Crystals of space group Pnma: volume per atom, density and band gap

The volume per atom, density and band gap listed here for 6 crystals of space group Pnma are calculated values. We obtained them with HSE06 in the unnamed code. Keep in mind that the mean atomic mass is fixed by the formula alone and is not a calculated result.

```
crystal  mean atomic mass (u)  volume per atom (Å³)  density (g/cm³)  band gap (eV)
PbF2                       82                16.604              8.2            5.7
GaHO2                      26                 8.231              5.2            5.4
SrSnO3                     51                13.185              6.4            3.6
TeO3                       44                11.763              6.2            2.9
MoO3                       36                12.985              4.6            1.0
TiSi                       38                14.560              4.3            0.0
```

As a rule, the mean atomic mass is higher where the volume per atom is larger. This is a tendency, not a strict law. MoO3 and TeO3 are an example where the tendency fails: the volume per atom of MoO3 is larger (12.985 Å³ against 11.763 Å³), and still its mean atomic mass, 36 u, is lower than the 44 u found for TeO3.